For 9 crystals that contain arsenic I calculated the volume per atom and band gap with GFN1-xTB, running the calculations in tblite 0.8.0. The table lists the results. The column with the mean atomic mass comes from the formulas, not from the calculations.

```
crystal           volume per atom (Å³)  mean atomic mass (u)  band gap (eV)
GaB5As2N4 (P3m1)                10.968                  27.5          0.000
GaB5As2N4 (Amm2)                12.430                  27.5          0.000
GaB4As5 (R3m)                   14.928                  48.8          0.000
B7AsN6 (I-4m2)                   7.062                  16.8          0.000
AlB3As2P2 (Cm)                  14.585                  33.9          0.621
B3AsN2 (P3m1)                    8.371                  22.6          0.803
B3As2N (Imm2)                   10.523                  32.7          1.243
B3As2P (Imm2)                   12.686                  35.5          1.487
B3AsN2 (Imm2)                    8.209                  22.6          3.027
```

Crystals with a higher mean atomic mass mostly have a larger volume per atom as well. Compare B3As2N with GaB5As2N4 (Amm2). With 32.7 u against 27.5 u, B3As2N has a higher mean atomic mass, yet its volume per atom of 10.523 Å³ is smaller than the 12.430 Å³ of GaB5As2N4 (Amm2). Of all the crystals here, GaB4As5 has the largest volume per atom (14.928 Å³) and B7AsN6 the smallest volume per atom (7.062 Å³). The mean volume per atom comes to 9.594 Å³ over the 6 crystals that contain nitrogen, and to 14.066 Å³ over all others.